# Calculated gap between filled and empty levels and maximum atomic spin moment for indium-doped crystals

We ran mBJ calculations in VASP for 8 indium-doped crystals. The table gives the resulting gap between filled and empty levels and maximum atomic spin moment for each of them. The atomic positions and cell shapes were relaxed with PBEsol first.

| crystal | crystal structure | defect | gap between filled and empty levels (eV) | max. spin moment of an atom (μB) |
|---|---|---|---|---|
| SiC | wurtzite | In-doped, cell of 36 atoms | 0.00 | 0.125 |
| MgCdSn2O6 | R3 | In-doped, cell of 40 atoms | 0.00 | 0.130 |
| SnSiO4 | Cmmm | In-doped, cell of 24 atoms | 0.00 | 0.165 |
| Si3Ge3N8 | C2 | In-doped, cell of 28 atoms | 0.00 | 0.216 |
| ZrHf3O8 | Pmm2 | In-doped, cell of 24 atoms | 0.03 | 0.245 |
| Si5GeN8 | Pm | In-doped, cell of 28 atoms | 0.04 | 0.381 |
| PbCl2 | Pnma | In-doped, cell of 24 atoms | 1.26 | 0.545 |
| SrF2 | fluorite | In-doped, cell of 24 atoms | 2.25 | 0.734 |

On the whole, a larger gap between filled and empty levels tends to come with a larger maximum atomic spin moment. Among the entries, 3 crystals contain oxygen. Their maximum atomic spin moment averages 0.180 μB, and that of the other crystals 0.400 μB. Of all crystals here, In-doped SiC comes out with the smallest maximum atomic spin moment, 0.125 μB. At the other end is In-doped SrF2, with 0.734 μB.